Density, mean nearest-neighbour distance and band gap of crystals of space group P-43m

For 10 crystals of space group P-43m, density, mean nearest-neighbour distance and band gap were calculated with PBEsol, using VASP 6.6.1. The results are collected below.

```
crystal     density (g/cm³)  mean nearest-neighbour distance (Å)  band gap (eV)
Si3Bi4                7.167                                2.715          0.000
Zn3BeTe4              5.625                                2.522          1.770
Y3ScNi4Sb4            7.139                                2.670          0.273
Mg3Ni3As4             5.040                                2.431          0.000
Zn4OsN4               7.450                                2.028          0.000
Nb2Cd3Bi4             8.195                                2.784          0.000
Zn3BeSe4              5.165                                2.323          1.848
B4Sb3As               5.973                                2.170          0.718
La3BePS4              4.335                                2.448          1.534
Zn3BeS4               3.873                                2.199          2.774
```

In Zn3BeS4 2.774 eV, Zn3BeSe4 1.848 eV, Zn3BeTe4 1.770 eV, each step down the group lowers the band gap. Most crystals with a larger band gap have a lower density, with some exceptions. B4Sb3As and Mg3Ni3As4 go against this. B4Sb3As has the larger band gap (0.718 eV against 0.000 eV), yet its density, 5.973 g/cm³, is higher than that of Mg3Ni3As4, 5.040 g/cm³. The mean band gap is 1.982 eV among the 4 crystals that contain beryllium and 0.165 eV among the others.